## Point defects in crystals that contain indium and their gap between filled and empty levels and defect formation energy

For 6 point defects in crystals that contain indium, the table gives gap between filled and empty levels and defect formation energy. The values come from PBE+D3(BJ) calculations run in VASP.

| crystal | crystal structure | defect | gap between filled and empty levels (eV) | defect formation energy (eV) |
|---|---|---|---|---|
| GaInS2 | R3m | In-on-Ga antisite, cell of 28 atoms | 1.024 | 0.14 |
| Ga3InTe4 | P3m1 | In-on-Ga antisite (site 2 of 3), cell of 32 atoms | 0.185 | 0.16 |
| Ga2In2TeSe3 | Cm | Se-on-Te antisite, +1% biaxial strain in the (100) plane, cell of 32 atoms | 0.166 | -0.44 |
| Ga3InSe4 | P2_1/m | Ga vacancy (site 2 of 3), cell of 31 atoms | 0.000 | 2.75 |
| InS | C2/m | In vacancy, +1% biaxial strain in the (001) plane, cell of 35 atoms | 0.000 | 2.42 |
| Ga3InTeSe3 | P3m1 | Ga vacancy (next to 1 Ga and 3 Se), −0.75% biaxial strain in the (0001) plane, cell of 31 atoms | 0.000 | 1.35 |

Crystals with a higher defect formation energy mostly have a smaller gap between filled and empty levels. Compare the In-on-Ga antisite in GaInS2 with the Se-on-Te antisite in Ga2In2TeSe3. The In-on-Ga antisite in GaInS2 has the higher defect formation energy, 0.14 eV against -0.44 eV, and still its gap between filled and empty levels of 1.024 eV is larger than the 0.166 eV of the Se-on-Te antisite in Ga2In2TeSe3. The mean gap between filled and empty levels is 0.055 eV among the 3 crystals that contain selenium and 0.403 eV among the others. All defects are neutral. Their energies refer to atoms exchanged with the pure elements.